# A table of calculated distance to the site's neighbours, density of states near the Fermi level, substitution energy and change in volume per atom for aluminium-doped crystals

Using the unnamed code and HSE06, we determined the distance to the site's neighbours, density of states near the Fermi level, substitution energy and change in volume per atom of 7 aluminium-doped crystals. The table summarizes these results.

```
crystal    crystal structure                      defect  mean distance to neighbours (Å)  DOS within 0.4 eV of the Fermi level (states/eV per atom)  substitution energy (eV)  change in volume (%)
Rh                       fcc  Al-doped, cell of 27 atoms                           2.6371                                                        0.9                    -2.355                 0.071
Ti                       hcp  Al-doped, cell of 36 atoms                           2.8719                                                        0.7                    -0.938                -0.448
Ti4Co7Ge6              Im-3m  Al-doped, cell of 34 atoms                           2.3940                                                        0.5                    -0.233                -0.014
Mo3Sn                  Pm-3n  Al-doped, cell of 32 atoms                           2.7672                                                        0.4                    -1.282                -1.056
Nb2GaC              P6_3/mmc  Al-doped, cell of 32 atoms                           2.9780                                                        0.3                     0.066                 0.005
W                        bcc  Al-doped, cell of 32 atoms                           2.7643                                                        0.3                     0.028                -0.290
MoSi2                 I4/mmm  Al-doped, cell of 27 atoms                           2.6321                                                        0.2                     0.270                 0.570
```

- Across the table, the density of states near the Fermi level mostly decreased where the substitution energy increased.
- Against this tendency, the substitution energy of Al-doped Ti (-0.938 eV) exceeded that of Al-doped Mo3Sn (-1.282 eV), while the density of states near the Fermi level of Al-doped Ti, at 0.7 states/eV per atom, was higher than that of Al-doped Mo3Sn, at 0.4 states/eV per atom.
- The extremes of the density of states near the Fermi level were 0.9 states/eV per atom for Al-doped Rh and 0.2 states/eV per atom for Al-doped MoSi2.